Calculations with r2SCAN in the unnamed code gave the maximum gap near the Fermi level and maximum atomic spin moment shown below for 14 point defects in crystals that contain nickel.

```
crystal,crystal structure,defect,max. gap near the Fermi level (eV),max. spin moment of an atom (μB)
GeNi2O4,spinel,"P-doped, cell of 56 atoms",0.726,1.68
MgNiO3,R-3,"H interstitial, cell of 41 atoms",1.031,0.85
ZrHf2Ni4Sb4,I-42m,"Co-doped, cell of 44 atoms",0.562,1.09
Li2NiO2,Immm,"Li vacancy, cell of 44 atoms",1.065,0.10
NiBr2,–,"Te-doped, sheet, cell of 36 atoms",0.962,1.54
MnNiO3,R-3,"Mn vacancy, cell of 39 atoms",0.288,2.44
Sr2NiTeO6,I4/m,"Ca-doped, cell of 50 atoms",1.831,1.67
Mg6NiO8,Fm-3m,"Li interstitial, cell of 61 atoms",0.674,0.84
Ni3TeO6,R3,"V-doped, cell of 40 atoms",0.937,1.65
NiSnF6,R-3,"In-doped, cell of 32 atoms",2.616,1.94
NiO,R-3m,"Cu-doped, cell of 28 atoms",1.389,1.57
CsRbNi2Cl6,P-6m2,"F interstitial, cell of 31 atoms",1.389,1.59
NiMoO4,P2/c,"Cu-doped, cell of 24 atoms",0.630,1.65
TiNiO3,R-3,25% Cu,1.496,1.67
```

The maximum gap near the Fermi level is largest for In-doped NiSnF6, at 2.616 eV, and smallest for the Mn vacancy in MnNiO3, at 0.288 eV. The maximum gap near the Fermi level does not follow the maximum atomic spin moment in any clear way here. The maximum atomic spin moment of Ca-doped Sr2NiTeO6, 1.67 μB, is close to that of Cu-doped NiMoO4, 1.65 μB. Their maximum gaps near the Fermi level differ clearly: 1.831 eV against 0.630 eV.